The table below lists the density of states near the Fermi level, maximum shift of a host atom and outward shift of the neighbours of 8 point defects in crystals that contain nitrogen, all calculated with r2SCAN in VASP.

```
crystal,crystal structure,defect,DOS within 0.4 eV of the Fermi level (states/eV per atom),max. shift of a host atom (Å),mean outward shift of neighbours (Å)
Ta5NbN6,Pmm2,"Nb-on-Ta antisite (site 1 of 3), cell of 24 atoms",0.057,0.01,0.010
Nb2VN3,R32,"Nb-on-V antisite, cell of 24 atoms",0.145,0.03,0.030
ZrHf4N5,I4/m,"N vacancy (next to 5 Hf and 1 Zr), cell of 29 atoms",0.309,0.04,0.012
TiNbCN,P4/mmm,"C vacancy, cell of 31 atoms",0.399,0.07,0.069
Ti3CrN4,P4/mmm,"Cr-on-Ti antisite (site 2 of 2), cell of 32 atoms",0.408,0.03,-0.017
W2MoN3,R32,"Mo vacancy, cell of 23 atoms",0.410,0.07,0.034
TiMoN2,P6_3/mmc,"Mo vacancy, cell of 31 atoms",0.491,0.28,0.098
WMoN,I-4m2,"N vacancy (next to 2 Mo and 4 W), cell of 29 atoms",0.544,0.17,-0.104
```

Crystals with a larger maximum shift of a host atom tend to have a higher density of states near the Fermi level as well. Among the departures from this tendency is the N vacancy in ZrHf4N5. Its maximum shift of a host atom of 0.04 Å exceeds the 0.03 Å of the Cr-on-Ti antisite in Ti3CrN4, whereas its density of states near the Fermi level (0.309 states/eV per atom) is lower than the 0.408 states/eV per atom found for the Cr-on-Ti antisite in Ti3CrN4. For the 3 entries that contain niobium, the mean density of states near the Fermi level comes to 0.200 states/eV per atom. The other entries average 0.432 states/eV per atom. At one end of the range stands the N vacancy in WMoN, with a density of states near the Fermi level of 0.544 states/eV per atom, and at the other the Nb-on-Ta antisite in Ta5NbN6, with 0.057 states/eV per atom.